### Computed maximum shift of a host atom, density of states near the Fermi level and defect formation energy of point defects in crystals that contain titanium

The following maximum shift of a host atom, density of states near the Fermi level and defect formation energy values were obtained from VASP calculations with PBEsol. The set comprised 10 point defects in crystals that contain titanium.

```
crystal      crystal structure                                                       defect  max. shift of a host atom (Å)  DOS within 0.4 eV of the Fermi level (states/eV per atom)  defect formation energy (eV)
HfTiCuSb3                 Pmm2                            Cu interstitial, cell of 25 atoms                          0.261                                                      0.599                           0.6
TiAl2                     Cmmm                             O interstitial, cell of 37 atoms                          0.261                                                      0.489                          -2.9
HfTiSi4                   F222                                 Hf vacancy, cell of 35 atoms                          0.208                                                      0.404                           3.9
Ti3AlO6                     R3                   Ti vacancy (site 3 of 3), cell of 39 atoms                          0.159                                                      0.522                           1.8
ZrHfTiN3                  P2/m                   Ti vacancy (site 1 of 2), cell of 23 atoms                          0.096                                                      0.301                           3.7
Ti2AlCu                 P4/mmm  Cu-on-Ti antisite (next to 8 Al and 4 Ti), cell of 32 atoms                          0.093                                                      0.991                           0.7
TiCo2              cubic Laves                          Ti-on-Co antisite, cell of 24 atoms                          0.086                                                      1.332                           1.3
ZrTiN2                   P-6m2                                 Zr vacancy, cell of 35 atoms                          0.069                                                      0.311                           4.1
Hf3Ti4TaSi8                 Pm            Hf-on-Ti antisite (site 3 of 4), cell of 32 atoms                          0.055                                                      0.384                          -0.1
HfTi2CN2                  Imm2                          Ti-on-Hf antisite, cell of 30 atoms                          0.041                                                      0.345                           0.1
```

Sorting the entries by density of states near the Fermi level did not bring any order into the defect formation energy. Of the entries, 3 contain aluminium. Their mean defect formation energy was -0.1 eV, against 1.9 eV for the others. The defects were treated as neutral. Energies were referenced to exchange of atoms with the pure elements.